## Calculated bulk moduli of crystals that contain vanadium

The table lists the bulk moduli of 6 crystals that contain vanadium. The values were calculated with LDA in the unnamed code. The mean atomic mass depends only on the formula. The calculations do not affect it.

| crystal | structure | bulk modulus (GPa) | mean atomic mass (u) |
|---|---|---|---|
| Al3V | Pm-3m | 130 | 33 |
| BiVO4 | I4_1/a | 149 | 54 |
| VAl | Cmmm | 163 | 39 |
| SrVO3 | cubic perovskite | 218 | 37 |
| VCo3 | Pm-3m | 302 | 57 |
| VIr3 | P6_3/mmc | 373 | 157 |

Most crystals with a higher mean atomic mass also show a higher bulk modulus. BiVO4 and SrVO3 are an exception. BiVO4 has the higher mean atomic mass (54 u against 37 u). Yet its bulk modulus is lower, at 149 GPa against 218 GPa. The bulk modulus of VIr3 is 373 GPa. This is the highest value in the table. The bulk modulus of Al3V is the lowest, at 130 GPa.